Volume per atom, density and formation energy in crystals that contain titanium

The table lists the calculated volume per atom, density and formation energy of 7 crystals that contain titanium, obtained with r2SCAN in GPAW. The column for mean atomic mass reflects the formula alone, not the calculations.

```
crystal        structure  volume per atom (Å³)  mean atomic mass (u)  density (g/cm³)  formation energy (eV/atom)
BaTi2PbO6           Amm2                13.102                    54             6.80                     −2.9433
Ba2TiSnO6           Pmm2                13.604                    54             6.56                     −2.9132
Hf2TiSnPb4O12       I4mm                13.763                    77             9.32                     −2.4011
Ti2AlC          P6_3/mmc                13.864                    34             4.03                     −0.8176
Hf2Ti4CN           P-3m1                15.090                    72             7.90                     −0.7614
HfTi3Si8            Amm2                14.777                    46             5.12                     −0.5390
TiSi2C3             P3m1                11.289                    23             3.43                     −0.2389
```

Crystals with a higher mean atomic mass generally have a higher density. Dividing the mean atomic mass by the volume per atom gives the density. The factor 1.6605 converts the result from u per Å³ to g/cm³. The density ranges from 3.43 g/cm³ for TiSi2C3 to 9.32 g/cm³ for Hf2TiSnPb4O12. The density averages 7.56 g/cm³ among the 3 crystals that contain oxygen and 5.12 g/cm³ among the rest.